For 17 films that contain sulfur, we calculated minimum direct gap and surface energy with LDA as implemented in Quantum ESPRESSO 7.5, and the results are collected below.

| crystal | crystal structure | film | minimum direct gap (eV) | surface energy (J/m²) |
|---|---|---|---|---|
| ZnS(11-20) | R3m | 3.7 Å | 2.986 | 0.534 |
| Mg4Se3S(11-20) | R3m | 10.3 Å | 2.717 | 0.601 |
| MgZn2S3(010) | Cc | 11.5 Å | 2.580 | 0.684 |
| Zn5Se2S3(11-20) | R3m | 7.6 Å | 2.284 | 0.544 |
| K2S(111) | antifluorite | 4.2 Å | 2.198 | 0.236 |
| SrS(001) | rock salt | 14.8 Å | 2.164 | 0.514 |
| Zn3SeS2(010) | Cc | 17.2 Å | 2.028 | 0.588 |
| Zn5TeS4(100) | I-4m2 | 3.9 Å | 1.670 | 0.476 |
| La2S3(010) | Pnma | 8.2 Å | 1.607 | 1.068 |
| Cd5Te4S(11-20) | R3m | 6.7 Å | 1.409 | 0.356 |
| CdHgSeS(11-20) | P3m1 | 8.4 Å | 1.166 | 0.338 |
| Hg3TeS2(11-20) | P3m1 | 4.3 Å | 1.153 | 0.211 |
| ZnCd2Te2S(010) | Imm2 | 6.5 Å | 0.834 | 0.440 |
| PbS(001) | rock salt | 8.8 Å | 0.808 | 0.383 |
| PdS2(010) | Pbca | 5.6 Å | 0.745 | 0.613 |
| BeGaAgS3(100) | P-1 | 9.7 Å | 0.689 | 0.992 |
| Zr2HfS6(11-20) | P-3m1 | 9.3 Å | 0.564 | 0.322 |

Looking at the minimum direct gap, ZnS(11-20) sits at the top with 2.986 eV, while Zr2HfS6(11-20) is at the bottom with 0.564 eV. In this table, the minimum direct gap and the surface energy show no clear relation to each other.